Table of band gaps for crystals of space group Fdd2

Calculated values of band gaps for 10 crystals of space group Fdd2 follow. Method: PBE, program: CP2K 2026.2. The crystal structures had been relaxed with PBEsol before these calculations. Unlike the other columns, mean atomic mass follows directly from the formula.

| crystal | mean atomic mass (u) | band gap (eV) |
|---|---|---|
| Sc2O3 | 27.58 | 2.63 |
| ZrP2S6 | 38.39 | 2.03 |
| V2Te2O9 | 38.54 | 2.11 |
| Nb2Te2O9 | 45.00 | 2.84 |
| TiSiGe | 49.53 | 0.00 |
| Sr3P4 | 55.25 | 0.93 |
| In2O3 | 55.53 | 0.62 |
| Ca2Pd2Ge | 73.13 | 0.00 |
| Bi2O3 | 93.19 | 1.58 |
| Ta2Te2Se9 | 102.14 | 0.38 |

Mean band gap: 1.96 eV for the 5 entries that contain oxygen, 0.67 eV for the rest. A higher mean atomic mass tends to go with a smaller band gap in this set. Counterexample: Bi2O3, mean atomic mass 93.19 u, band gap 1.58 eV, against TiSiGe, mean atomic mass 49.53 u, band gap 0.00 eV. The mean atomic mass is higher for Bi2O3, the band gap larger. The same holds for Nb2Te2O9 and ZrP2S6. With 45.00 u, Nb2Te2O9 has a higher mean atomic mass than ZrP2S6 at 38.39 u, but its band gap of 2.84 eV is larger than the value of 2.03 eV found for ZrP2S6.